Crystals of space group R-3m: formation energy and mean nearest-neighbour distance

The table lists the formation energy and mean nearest-neighbour distance of 11 crystals of space group R-3m, calculated with PBEsol in the unnamed code. Unlike the other columns, the mean atomic mass does not come from the calculations but from the formula.

| crystal | mean atomic mass (u) | formation energy (eV/atom) | mean nearest-neighbour distance (Å) |
|---|---|---|---|
| AuPd | 152 | -0.0575 | 2.807 |
| AgPd | 107 | -0.0536 | 2.792 |
| PdPt | 151 | -0.0392 | 2.747 |
| Pt4B | 158 | -0.1389 | 2.258 |
| CuPd | 85 | -0.0794 | 2.615 |
| LaSiO | 61 | -2.1552 | 2.394 |
| KLuTe2 | 117 | -1.3154 | 3.127 |
| Zr3HfO8 | 48 | -3.4809 | 2.187 |
| HfNb3O8 | 49 | -2.6764 | 2.117 |
| GdSiO | 67 | -2.2151 | 2.306 |
| NdSiO | 63 | -2.1205 | 2.324 |

Where the mean atomic mass is higher, the formation energy is usually higher too. Compare Pt4B and AgPd: mean atomic mass 158 u and 107 u, formation energy -0.1389 eV/atom and -0.0536 eV/atom. Despite the higher mean atomic mass, Pt4B has the lower formation energy. The 5 crystals that contain oxygen have a mean formation energy of -2.5296 eV/atom. For the others, the mean is -0.2807 eV/atom.